# Films with (001) faces compared by mean nearest-neighbour distance and surface energy

The table below lists the calculated mean nearest-neighbour distance and surface energy of 9 films with (001) faces. All values were obtained with MACE-MPA-0 in MACE.

| crystal | crystal structure | film | mean nearest-neighbour distance (Å) | surface energy (J/m²) |
|---|---|---|---|---|
| TiCu4S4(001) | I-42m | 20.9 Å | 2.3138 | 0.29 |
| LuBi(001) | rock salt | 12.3 Å | 3.0605 | 0.42 |
| Ca2CuO3(001) | Immm | 6.0 Å | 2.1024 | 0.72 |
| TiO2(001) | I4_1/amd | 9.6 Å | 1.9480 | 0.96 |
| GeO2(001) | Pa-3 | 4.8 Å | 1.7690 | 0.97 |
| HfSnO4(001) | P2_1/c | 5.4 Å | 2.0037 | 1.23 |
| CoNiSiGe(001) | P2_1/m | 11.7 Å | 2.3058 | 1.38 |
| Pd2Pt3(001) | C2/m | 13.1 Å | 2.7456 | 1.92 |
| NbNi4P2(001) | P4_2/mnm | 8.8 Å | 2.2964 | 2.05 |

Of all entries, GeO2(001) shows the smallest mean nearest-neighbour distance, 1.7690 Å, and LuBi(001) the largest, 3.0605 Å. In this table, the mean nearest-neighbour distance and the surface energy show no clear relation to each other.